Calculated minimum direct gap, ionisation energy and electron affinity of films with (001) faces

We calculated the minimum direct gap, ionisation energy and electron affinity of 7 films with (001) faces with r2SCAN, using VASP. The results are given in the table. All structures were first relaxed with PBEsol.

| crystal | crystal structure | film | minimum direct gap (eV) | ionisation energy (eV) | electron affinity (eV) |
|---|---|---|---|---|---|
| PdPtTe4(001) | P2_1/c | 6.6 Å | 0.47 | 4.9 | 4.66 |
| Na4SnS4(001) | P-42_1c | 10.4 Å | 2.63 | 6.2 | 3.56 |
| SiGe2H(001) | – | 10 Å, H-capped, H at the surface | 1.23 | 4.7 | 3.50 |
| Sc2InN3(001) | – | 10 Å, Sc at the surface | 0.96 | 3.8 | 2.85 |
| TeO2(001) | P4_32_12 | 9.3 Å | 2.93 | 5.4 | 2.68 |
| LiBr(001) | – | 14 Å, Li at the surface | 5.87 | 6.9 | 1.06 |
| KCl(001) | rock salt | 9.4 Å | 5.79 | 6.5 | 0.74 |

At 5.87 eV, the minimum direct gap of LiBr(001) is the largest in the set. The minimum direct gap of PdPtTe4(001) is the smallest, at 0.47 eV. Crystals with a higher ionisation energy mostly have a larger minimum direct gap as well. For PdPtTe4(001) and SiGe2H(001) the order is not as expected. PdPtTe4(001) has a higher ionisation energy (4.9 eV against 4.7 eV) and a smaller minimum direct gap (0.47 eV against 1.23 eV).